The table below lists the maximum atomic spin moment and maximum zone-centre phonon frequency without LO shift of 6 crystals of the Cu3Au type that contain palladium, as calculated with PBEsol in VASP 6.6.1.

| crystal | max. spin moment of an atom (μB) | max. phonon at Γ, no LO shift (cm⁻¹) |
|---|---|---|
| FePd3 | 3.249 | 224.53 |
| Fe3Pd | 2.626 | 292.04 |
| Co3Pd | 1.749 | 242.95 |
| Ni3Pd | 0.703 | 275.19 |
| VPd3 | 1.284 | 220.72 |
| NiPd3 | 0.765 | 240.72 |

The maximum atomic spin moment and the maximum zone-centre phonon frequency without LO shift show no discernible correlation here. At the extremes of the table are Fe3Pd, whose maximum zone-centre phonon frequency without LO shift of 292.04 cm⁻¹ is the highest maximum zone-centre phonon frequency without LO shift listed, and VPd3, whose maximum zone-centre phonon frequency without LO shift of 220.72 cm⁻¹ is the lowest maximum zone-centre phonon frequency without LO shift.